Lattice parameter a and density of states near the Fermi level in crystals of space group P3m1 that contain carbon

The table below lists the lattice parameter a and density of states near the Fermi level of 10 crystals of space group P3m1 that contain carbon, all calculated with PBEsol in the unnamed plane-wave code.

| crystal | a (Å) | DOS within 0.2 eV of the Fermi level (states/eV per atom) |
|---|---|---|
| V3RuCN3 | 2.763 | 0.6 |
| VMoC | 2.954 | 0.5 |
| ZrAl2W3C2 | 3.062 | 0.4 |
| MoSi2C3 | 3.089 | 0.2 |
| HfTi3Al2C2 | 3.096 | 0.3 |
| AlWC2 | 3.293 | 0.4 |
| SiPb5C2 | 3.328 | 0.5 |
| VGaC2 | 3.373 | 0.3 |
| Si4GeC | 3.604 | 0.2 |
| GeSn2C | 3.905 | 0.2 |

A higher density of states near the Fermi level usually goes together with a smaller lattice parameter a in this table. The comparison of SiPb5C2 with MoSi2C3 runs against this pattern. Although SiPb5C2 has a higher density of states near the Fermi level (0.5 states/eV per atom versus 0.2 states/eV per atom), its lattice parameter a of 3.328 Å is larger than that of MoSi2C3 (3.089 Å).

The mean lattice parameter a is 3.030 Å among the 3 crystals that contain vanadium and 3.340 Å among those that do not. Among the crystals in the table, GeSn2C has the largest lattice parameter a, at 3.905 Å, and V3RuCN3 the smallest, at 2.763 Å.

These calculations say nothing about whether every crystal listed can actually be made, and some exist only on paper.